For 7 crystals of space group Amm2 that contain oxygen, the table gives lattice parameter b and volume per atom as calculated with AM05 in SIESTA.

```
crystal,b (Å),volume per atom (Å³)
KLaZr2O6,5.807,14.1
RbNbO3,5.804,13.5
Li2TaNbO6,6.633,14.2
PbTiO3,5.598,12.4
NaNbO3,5.605,12.4
Sr2ZrHfO6,5.815,14.0
KNbO3,5.690,12.9
```

The volume per atom and the lattice parameter b tend to rise together: a crystal whose volume per atom is larger usually has a larger lattice parameter b. KLaZr2O6 runs against this: its volume per atom is larger than that of Sr2ZrHfO6 (14.1 Å³ against 14.0 Å³), yet its lattice parameter b, 5.807 Å, is smaller than the 5.815 Å of Sr2ZrHfO6. Step by step down the group, the volume per atom goes up: NaNbO3 12.4 Å³, KNbO3 12.9 Å³, RbNbO3 13.5 Å³.